### Worked example: distance to the site's neighbours and density of states near the Fermi level of point defects in crystals that contain carbon

Here the distance to the site's neighbours and density of states near the Fermi level of 11 point defects in crystals that contain carbon are shown. Each value was calculated in GPAW, with r2SCAN as the method.

<table>
<tr><th>crystal</th><th>crystal structure</th><th>defect</th><th>mean distance to neighbours (Å)</th><th>DOS within 0.4 eV of the Fermi level (states/eV per atom)</th></tr>
<tr><td>Ti2GaC</td><td>P6_3/mmc</td><td>25% Pb</td><td>3.06</td><td>0.364</td></tr>
<tr><td>Ta3NbC4</td><td>P-6m2</td><td>Cl-doped, cell of 32 atoms</td><td>2.57</td><td>0.363</td></tr>
<tr><td>Si8Ge7C</td><td>Amm2</td><td>14.3% Sb</td><td>2.56</td><td>0.144</td></tr>
<tr><td>NbWCN</td><td>Pmm2</td><td>25% Bi</td><td>2.42</td><td>0.230</td></tr>
<tr><td>Si3C</td><td>P3m1</td><td>As-doped, cell of 32 atoms</td><td>2.39</td><td>0.138</td></tr>
<tr><td>NbMoCN</td><td>P3m1</td><td>25% Sb</td><td>2.30</td><td>0.421</td></tr>
<tr><td>TaNbCN</td><td>P3m1</td><td>25% Zr</td><td>2.27</td><td>0.387</td></tr>
<tr><td>TiTa2NbC4</td><td>Cmmm</td><td>25% B</td><td>2.25</td><td>0.302</td></tr>
<tr><td>ZrVC2</td><td>R-3m</td><td>Ta-doped, cell of 28 atoms</td><td>2.20</td><td>0.394</td></tr>
<tr><td>NbSi3C4</td><td>P3m1</td><td>Ga-doped, cell of 32 atoms</td><td>2.03</td><td>0.132</td></tr>
<tr><td>Cr2AlC</td><td>P6_3/mmc</td><td>25% V</td><td>2.01</td><td>0.726</td></tr>
</table>

No clear relation between density of states near the Fermi level and distance to the site's neighbours can be seen in this table. The largest distance to the site's neighbours in the table is found for Ti2GaC with 25% Pb (3.06 Å), and the smallest distance to the site's neighbours for Cr2AlC with 25% V (2.01 Å).